### Table: formation energy and volume per atom of crystals of three elements

The table below lists the formation energy and volume per atom of 15 crystals of three elements, all calculated with PBE in SIESTA 5.4.2.

```
crystal            formation energy (eV/atom)  volume per atom (Å³)
Li2SiO3 (Cmc2_1)                      -2.5044                  10.2
TaVN2 (P31m)                          -1.2815                  10.6
MgCo2O3 (Cmc2_1)                      -1.3670                  11.6
Sc2CN (P4/mmm)                        -1.1829                  12.2
Zr4C3N (Pm-3m)                        -1.2552                  12.9
HfSnO4 (I4_1/amd)                     -2.2661                  13.5
SrSnO3 (Imma)                         -2.2941                  14.0
PdPtSi2 (Cc)                          -0.5984                  15.4
TiSi3O8 (R-3m)                        -2.6437                  19.3
LaCuSi (P6_3/mmc)                     -0.5892                  21.6
Zn2SeS (F-43m)                        -0.7826                  21.7
In3Au5S4 (C2/m)                       -0.0198                  26.0
In6AgAu (R-3m)                         0.0158                  26.1
La3Si2F (P-4m2)                       -1.1924                  27.7
Na6ZnTl2 (C2/m)                       -0.0318                  30.1
```

In most cases, a crystal with a higher formation energy also showed a larger volume per atom. TaVN2 and TiSi3O8 were one exception. Although TaVN2 had the higher formation energy (-1.2815 eV/atom, against -2.6437 eV/atom for TiSi3O8), its volume per atom of 10.6 Å³ was smaller than the 19.3 Å³ of TiSi3O8. The highest formation energy in the table was found for In6AgAu, at 0.0158 eV/atom. The lowest formation energy was that of TiSi3O8, at -2.6437 eV/atom. For the 5 crystals that contain oxygen, the mean formation energy came to -2.2151 eV/atom. For the remaining crystals it came to -0.6918 eV/atom. Similar formation energy did not mean similar volume per atom here. For Sc2CN and La3Si2F the formation energy was -1.1829 eV/atom and -1.1924 eV/atom, while the volume per atom was 12.2 Å³ and 27.7 Å³.